Each row gives volume per atom, maximum zone-centre phonon frequency without LO shift and formation energy for one of 20 crystals that contain copper. The values come from PET-OMat-S+D3(BJ) calculations in UPET.

| crystal | structure | volume per atom (Å³) | max. phonon at Γ, no LO shift (cm⁻¹) | formation energy (eV/atom) |
|---|---|---|---|---|
| InCuSe2 | I-42d | 24.335 | 212.3 | -0.3758 |
| LuCuBiI | P3m1 | 29.247 | 165.3 | -0.1837 |
| Cu2GeCl6 | R-3 | 21.216 | 292.0 | -0.8509 |
| Cu2WSe2S2 | P2 | 21.761 | 439.9 | -0.3408 |
| ZnAlCuSe3 | Cm | 21.789 | 383.7 | -0.5865 |
| ScZnCuSe3 | Cm | 23.377 | 293.8 | -0.8050 |
| LuCuPI | P3m1 | 25.091 | 382.8 | -0.6511 |
| RbTiCuN2 | P-4m2 | 16.375 | 536.5 | -0.5762 |
| GaCuI4 | C2/m | 29.964 | 179.5 | -0.5337 |
| Cu5AgCl6 | P3m1 | 19.695 | 283.6 | -0.5054 |
| ZnGaCuSe3 | Cm | 22.055 | 261.7 | -0.4895 |
| LuCuAsI | P3m1 | 26.200 | 258.5 | -0.5519 |
| Al3CuP2Se2 | P-4m2 | 20.721 | 453.7 | -0.5703 |
| Al5CuS8 | F-43m | 17.295 | 463.6 | -1.1299 |
| Ga5CuS8 | P-42m | 20.181 | 389.6 | -0.7396 |
| CuSi2P3 | Imm2 | 17.490 | 531.9 | -0.2125 |
| ZnCu2GeSe4 | I-4 | 21.605 | 256.4 | -0.3093 |
| Cu2SnPbSe4 | I-4 | 26.405 | 214.6 | -0.1986 |
| ZnInCuSe3 | Cm | 23.769 | 229.6 | -0.4586 |
| CuSbCl4 | C2/m | 24.513 | 246.5 | -0.8460 |

GaCuI4 and RbTiCuN2 mark the two ends of the volume per atom range. The value is 29.964 Å³ for GaCuI4 and 16.375 Å³ for RbTiCuN2. Crystals with a higher maximum zone-centre phonon frequency without LO shift mostly have a smaller volume per atom. An exception: LuCuPI has a higher maximum zone-centre phonon frequency without LO shift than ZnCu2GeSe4 (382.8 cm⁻¹ against 256.4 cm⁻¹), yet its volume per atom of 25.091 Å³ is larger than the 21.605 Å³ of ZnCu2GeSe4. Cu2WSe2S2 is another exception. It has the higher maximum zone-centre phonon frequency without LO shift (439.9 cm⁻¹ against 283.6 cm⁻¹ for Cu5AgCl6), but its volume per atom is larger: 21.761 Å³ against 19.695 Å³. Splitting the table, the 4 crystals that contain iodine average 27.625 Å³ in volume per atom. The others average 21.411 Å³.